### Calculated maximum shift of a host atom and defect formation energy for gallium interstitials

What follows is a table of 8 gallium interstitials. For each, the maximum shift of a host atom and defect formation energy come from calculations with PET-OMat-S, carried out in UPET.

| crystal | crystal structure | defect | max. shift of a host atom (Å) | defect formation energy (eV) |
|---|---|---|---|---|
| Ga2BiSe4 | P4/nnc | Ga interstitial, cell of 29 atoms | 0.03 | 0.25 |
| AlGa3InAs5 | R3m | Ga interstitial, cell of 31 atoms | 0.12 | 2.05 |
| Ga2BiAs | C222 | Ga interstitial, −1.5% biaxial strain in the (110) plane, cell of 33 atoms | 0.13 | 1.07 |
| Ga4As3P | R3m | Ga interstitial, cell of 33 atoms | 0.21 | 2.55 |
| Ga3AlAs4 | R3m | Ga interstitial, cell of 33 atoms | 0.24 | 2.30 |
| YGaIn2O6 | R3 | Ga interstitial, cell of 41 atoms | 0.54 | 3.32 |
| Ga3AlN4 | P3m1 | Ga interstitial, cell of 33 atoms | 0.65 | 8.34 |
| Sc5GaN6 | Amm2 | Ga interstitial, cell of 25 atoms | 0.88 | 4.31 |

The defect formation energy and the maximum shift of a host atom are broadly linked, in that crystals with a higher defect formation energy mostly show a larger maximum shift of a host atom. The tendency does not hold everywhere. Compared with the Ga interstitial in Ga2BiAs, the Ga interstitial in AlGa3InAs5 has a higher defect formation energy (2.05 eV against 1.07 eV) but a smaller maximum shift of a host atom (0.12 Å against 0.13 Å). Of all the crystals in the table, the Ga interstitial in Sc5GaN6 has the largest maximum shift of a host atom, at 0.88 Å, and the Ga interstitial in Ga2BiSe4 has the smallest, at 0.03 Å. Of the crystals in the table, 4 contain arsenic. Their mean maximum shift of a host atom is 0.17 Å, against 0.53 Å for the others. The defects are neutral, and the energies listed assume that atoms are exchanged with the pure elements.